## Computed heat capacity at 300 K, linear thermal expansion coefficient at 300 K and elastic constant C44 for crystals of space group R-3m

This table gives calculated heat capacity at 300 K, linear thermal expansion coefficient at 300 K and elastic constant C44 for 12 crystals of space group R-3m. The calculations used PBEsol and were run in VASP 6.6.1.

| crystal | isobaric heat capacity at 300 K (J/(K·mol of atoms)) | linear thermal expansion at 300 K (×10⁻⁶/K) | C44 (GPa) |
|---|---|---|---|
| CoCuO2 | 18 | 5.85 | 38.28 |
| GaSb | 24 | 7.14 | 26.38 |
| TiCrC2 | 18 | 7.58 | 233.64 |
| GaInO2 | 21 | 9.31 | 47.55 |
| KYO2 | 22 | 12.59 | 36.17 |
| GaInN2 | 21 | 13.15 | 107.52 |
| Bi4Te3 | 25 | 13.23 | 35.06 |
| Ca2PI | 24 | 18.49 | 20.92 |
| RbBiS2 | 25 | 18.53 | 26.84 |
| LiYSe2 | 24 | 20.73 | 22.08 |
| LiSbTe2 | 25 | 23.65 | 22.45 |
| NaHF2 | 18 | 29.40 | 5.85 |

Among these crystals, TiCrC2 shows the highest elastic constant C44 (233.64 GPa), while NaHF2 shows the lowest (5.85 GPa). In most cases, a crystal with a larger linear thermal expansion coefficient at 300 K than another has the lower elastic constant C44 of the two. Compared with GaSb, GaInN2 has a larger linear thermal expansion coefficient at 300 K (13.15 ×10⁻⁶/K versus 7.14 ×10⁻⁶/K) but a higher elastic constant C44 (107.52 GPa versus 26.38 GPa), contrary to the general pattern.